**Minimum optical phonon frequency, formation energy and maximum zone-centre phonon frequency without LO shift across crystals of three elements**

Calculated minimum optical phonon frequency, formation energy and maximum zone-centre phonon frequency without LO shift for 6 crystals of three elements follow. Method: PBE, program: SIESTA.

```
crystal   structure  min. optical phonon at Γ (cm⁻¹)  formation energy (eV/atom)  max. phonon at Γ, no LO shift (cm⁻¹)
InNi2Sb     Heusler                             84.0                      0.1385                                143.70
GeSb2Se4      I-4m2                           -136.3                     -0.1657                                128.39
Cu4Br3Cl      Pm-3m                            -63.4                     -0.2108                                140.75
LiIr6P4       P-6m2                            -55.9                     -0.4270                                468.13
TaAlRu2     Heusler                            172.7                     -0.7259                                306.20
ScAuF4         R-3m                             70.4                     -2.8089                                443.68
```

The highest formation energy in the table belongs to InNi2Sb (0.1385 eV/atom), the lowest to ScAuF4 (-2.8089 eV/atom). A higher formation energy generally goes with a lower maximum zone-centre phonon frequency without LO shift, though not in every case. InNi2Sb and GeSb2Se4 go against this tendency. InNi2Sb has the higher formation energy (0.1385 eV/atom against -0.1657 eV/atom), yet its maximum zone-centre phonon frequency without LO shift is higher: 143.70 cm⁻¹ against 128.39 cm⁻¹.

In the phonon frequency table, a negative value marks an imaginary frequency, so the structure is not stable as given.